For 7 crystals that contain copper, I calculated the minimum optical phonon frequency and mean nearest-neighbour distance with SevenNet-l3i5, using SevenNet. The values are collected below.

| crystal | min. optical phonon at Γ (cm⁻¹) | mean nearest-neighbour distance (Å) |
|---|---|---|
| GaCuSe2 (I-42d) | 59.79 | 2.4390 |
| ZnCu3O4 (Pmm2) | 54.31 | 1.9859 |
| InCuSe2 (I-42d) | 54.07 | 2.4974 |
| Al2Cu (I4/mmm) | 147.95 | 2.6198 |
| AlInCuO4 (R3m) | 83.24 | 1.9571 |
| MgCu3O4 (Pm) | 58.98 | 1.9405 |
| InCuSe2 (P-4m2) | 49.63 | 2.5002 |

Comparing the minimum optical phonon frequency with the mean nearest-neighbour distance across the table, no consistent relation emerges. With minimum optical phonon frequencies of 59.79 cm⁻¹ and 58.98 cm⁻¹, GaCuSe2 and MgCu3O4 hardly differ in this respect, whereas their mean nearest-neighbour distances of 2.4390 Å and 1.9405 Å do. A mean minimum optical phonon frequency of 54.50 cm⁻¹ is found for the 3 crystals that contain selenium, compared with 86.12 cm⁻¹ for the remainder.